Computed values of density and volume per atom across crystals of space group Fmm2

The following table contains 9 crystals of space group Fmm2. For each, the density and volume per atom were computed with PBE in the unnamed plane-wave code.

```json
[
  {"crystal": "Pt", "density (g/cm³)": 17.6, "volume per atom (Å³)": 18.4},
  {"crystal": "SnPb3S4", "density (g/cm³)": 6.7, "volume per atom (Å³)": 26.9},
  {"crystal": "LiTaBe2N3", "density (g/cm³)": 6.0, "volume per atom (Å³)": 9.8},
  {"crystal": "Ga3O2", "density (g/cm³)": 5.0, "volume per atom (Å³)": 16.2},
  {"crystal": "ZnCd3Se2S2", "density (g/cm³)": 5.0, "volume per atom (Å³)": 26.2},
  {"crystal": "Al6W", "density (g/cm³)": 4.6, "volume per atom (Å³)": 17.9},
  {"crystal": "Zn3S2", "density (g/cm³)": 4.3, "volume per atom (Å³)": 20.2},
  {"crystal": "RbTlS", "density (g/cm³)": 3.4, "volume per atom (Å³)": 53.0},
  {"crystal": "Mg2C3", "density (g/cm³)": 2.5, "volume per atom (Å³)": 11.1}
]
```

At the two ends of the range in density are Mg2C3, with 2.5 g/cm³, and Pt, with 17.6 g/cm³. The volume per atom and the density do not appear to be related in any systematic way here. Density equals the mean atomic mass divided by the volume per atom. When these quantities are given in u and Å³, the quotient is multiplied by 1.6605 to obtain g/cm³.